## Table of density, minimum optical phonon frequency, maximum zone-centre phonon frequency without LO shift and mean nearest-neighbour distance for crystals that contain molybdenum

UPET calculations with PET-OMat-S gave the density, minimum optical phonon frequency, maximum zone-centre phonon frequency without LO shift and mean nearest-neighbour distance of the 12 crystals that contain molybdenum tabulated below.

| crystal | density (g/cm³) | min. optical phonon at Γ (cm⁻¹) | max. phonon at Γ, no LO shift (cm⁻¹) | mean nearest-neighbour distance (Å) |
|---|---|---|---|---|
| ErNbMo4 (F-43m) | 9.71 | 144 | 321 | 2.8415 |
| CoMoSi (half-Heusler) | 7.12 | 257 | 318 | 2.4015 |
| NbMn2MoO8 (Pm) | 5.09 | 39 | 738 | 1.9349 |
| NbAl10Mo (P312) | 4.01 | 152 | 373 | 2.7702 |
| ZrMn2Ru4Mo (R-3m) | 9.69 | 96 | 225 | 2.6359 |
| Co8NiMo (P3m1) | 9.14 | 47 | 280 | 2.4657 |
| AgPtMo2 (Pmm2) | 13.00 | 64 | 222 | 2.7447 |
| ZrHf2MoO8 (Pmm2) | 8.42 | 54 | 653 | 2.0939 |
| TiAlWMo (P4mm) | 9.26 | 171 | 313 | 2.7295 |
| CrMoSi2 (P2_1) | 6.32 | 143 | 443 | 2.3876 |
| Nb7MoN8 (Pmm2) | 8.24 | 128 | 640 | 2.2072 |
| MoSnO4 (Cmmm) | 6.27 | -285 | 694 | 2.0545 |

Where the density is higher, the maximum zone-centre phonon frequency without LO shift is mostly lower. ErNbMo4 and Co8NiMo run against the tendency. ErNbMo4 has the higher density, 9.71 g/cm³ against 9.14 g/cm³, yet the higher maximum zone-centre phonon frequency without LO shift, 321 cm⁻¹ against 280 cm⁻¹. Of these crystals, AgPtMo2 has the highest density, at 13.00 g/cm³, and NbAl10Mo the lowest density, at 4.01 g/cm³. Similar density does not imply similar maximum zone-centre phonon frequency without LO shift: CrMoSi2 and MoSnO4 have 6.32 g/cm³ and 6.27 g/cm³ but 443 cm⁻¹ and 694 cm⁻¹. The table gives imaginary phonon frequencies as negative numbers. Any such value means the structure is not stable in this form.